We calculated the maximum atomic spin moments for 6 crystals of space group P4/mmm that contain rhodium, using r2SCAN in VASP, and collected the results in the table that follows. The mean atomic mass isn't a result of the calculations. It follows directly from the formula.

```
crystal,mean atomic mass (u),max. spin moment of an atom (μB)
CoRh,80.9,2.2
AuRh,149.9,1.1
Al4CoPtRh2,71.0,0.9
Co2RhW,101.2,0.8
Al6CoPtRh4,69.0,0.7
Al2CoRh,54.0,0.6
```

CoRh comes out with the largest maximum atomic spin moment in the table, 2.2 μB, while Al2CoRh has the smallest, 0.6 μB. The mean atomic mass and the maximum atomic spin moment go the same way on the whole, in that the higher the one, the larger the other, as a rule rather than without fail. Compare AuRh with CoRh. The mean atomic mass is higher for AuRh (149.9 u against 80.9 u), but the maximum atomic spin moment of AuRh is smaller (1.1 μB against 2.2 μB). The mean maximum atomic spin moment is 0.7 μB for the 3 crystals that contain aluminium and 1.4 μB for all the rest.